## Defect formation energy and density of states near the Fermi level across silicon vacancies in crystals that contain germanium

Defect formation energy and density of states near the Fermi level, calculated with r2SCAN in VASP 6.6.1, for 19 silicon vacancies in crystals that contain germanium. Values are below.

| crystal | crystal structure | defect | defect formation energy (eV) | DOS within 0.4 eV of the Fermi level (states/eV per atom) |
|---|---|---|---|---|
| W3Si5Ge | Fmm2 | Si vacancy (next to 1 Ge, 4 Si and 5 W), cell of 26 atoms | 2.44 | 0.323 |
| HfTiSi2Ge2 | F222 | Si vacancy, cell of 35 atoms | 1.91 | 0.407 |
| Si4Ge3SnC2 | Cm | Si vacancy (site 3 of 4), cell of 29 atoms | 3.12 | 0.188 |
| Ti8Si7Ge | Pmmm | Si vacancy (site 1 of 5), cell of 31 atoms | 1.98 | 0.613 |
| W3MoSi6Ge2 | Pm | Si vacancy (next to 2 Ge, 3 Si and 5 W), cell of 23 atoms | 2.45 | 0.347 |
| Si4Ge3C | Cm | Si vacancy (site 1 of 4), cell of 31 atoms | 1.85 | 0.173 |
| Si2GeSnC2 | P3m1 | Si vacancy (next to 4 Ge), cell of 35 atoms | -0.64 | 0.103 |
| W4Si7Ge | Amm2 | Si vacancy (site 5 of 5), cell of 23 atoms | 2.74 | 0.301 |
| Pd5PtSi2Ge | Pm | Si vacancy (next to 8 Pd and 1 Pt), cell of 26 atoms | 2.70 | 0.336 |
| Si4GeC3 | Pm | Si vacancy (site 4 of 8), cell of 31 atoms | 0.92 | 0.118 |
| Si5GeC4 | Cm | Si vacancy (site 3 of 5), cell of 29 atoms | 4.67 | 0.200 |
| Si4GeSn3 | P2 | Si vacancy (site 2 of 3), cell of 31 atoms | 1.84 | 0.182 |
| PdPt5Si5Ge | P4mm | Si vacancy (site 3 of 5), cell of 47 atoms | 0.40 | 0.151 |
| Si4GeC2 | R3m | Si vacancy (site 4 of 8), cell of 41 atoms | -0.12 | 0.153 |
| Si5Ge5Pb2 | P3m1 | Si vacancy (site 5 of 5), cell of 35 atoms | -0.28 | 0.187 |
| Ti6SiGe2 | P-62m | Si vacancy, cell of 53 atoms | 2.96 | 0.683 |
| Pt8Si5Ge3 | Pm | Si vacancy (site 1 of 4), cell of 31 atoms | 0.93 | 0.232 |
| SiGe5Sn2 | R3m | Si vacancy, cell of 31 atoms | 1.73 | 0.183 |
| Ti3WSi3Ge | Pm | Si vacancy (next to 4 Ge, 2 Si, 4 Ti and 2 W), cell of 31 atoms | 2.27 | 0.634 |

Largest value of defect formation energy is for the Si vacancy in Si5GeC4 (4.67 eV). Smallest is for the Si vacancy in Si2GeSnC2 (-0.64 eV). Crystals with a higher density of states near the Fermi level mostly have a higher defect formation energy too. Not without exceptions. One case that does not fit: the Si vacancy in HfTiSi2Ge2 against the Si vacancy in Si4Ge3SnC2. The density of states near the Fermi level of the Si vacancy in HfTiSi2Ge2 is higher (0.407 states/eV per atom against 0.188 states/eV per atom). Its defect formation energy is lower (1.91 eV against 3.12 eV). The defect energies use the pure elements as the source and sink of atoms. All defects are neutral.